### Results for crystals of space group P4/mmm: Young's modulus, elastic constant C13 and Debye temperature

For 12 crystals of space group P4/mmm, we calculated the Young's modulus, elastic constant C13 and Debye temperature with EAM, using LAMMPS. The results are collected in the table.

```
crystal   Young's modulus (GPa)  C13 (GPa)  elastic Debye temperature (K)
Fe6AgPt                   80.22      125.2                         240.01
CuAg                     124.52      109.8                         298.04
Fe2Ni9Pt                 187.22      154.3                         390.18
Al5Ag3                    78.64       87.0                         294.68
FePd                     150.58      156.8                         331.25
Fe6CoNi                  183.06      147.9                         430.92
TiAlCu2                   78.97       77.3                         309.85
Al5Ni                     82.52       65.5                         402.30
Zr2TiAl                   61.80       82.1                         254.84
FeCu3                    111.19      119.1                         320.02
Fe2Co5Ni                 145.09      150.2                         373.62
FePt                     160.24      193.7                         271.82
```

In most cases, the crystals whose Young's modulus is higher are also those whose elastic constant C13 is higher. One exception is Al5Ni, whose Young's modulus of 82.52 GPa is higher than the 78.64 GPa of Al5Ag3, whilst its elastic constant C13, 65.5 GPa, is lower than 87.0 GPa. Comparing CuAg with Fe6AgPt gives another case of this kind. Of the two, CuAg has the higher Young's modulus (124.52 GPa, compared with 80.22 GPa), yet its elastic constant C13 (109.8 GPa) is lower than that of Fe6AgPt (125.2 GPa). On average, the Young's modulus is 75.48 GPa for the 4 crystals that contain aluminium. For the remaining crystals it is 142.77 GPa. Of all crystals in the table, Fe2Ni9Pt has the highest Young's modulus (187.22 GPa), and Zr2TiAl has the lowest Young's modulus (61.80 GPa).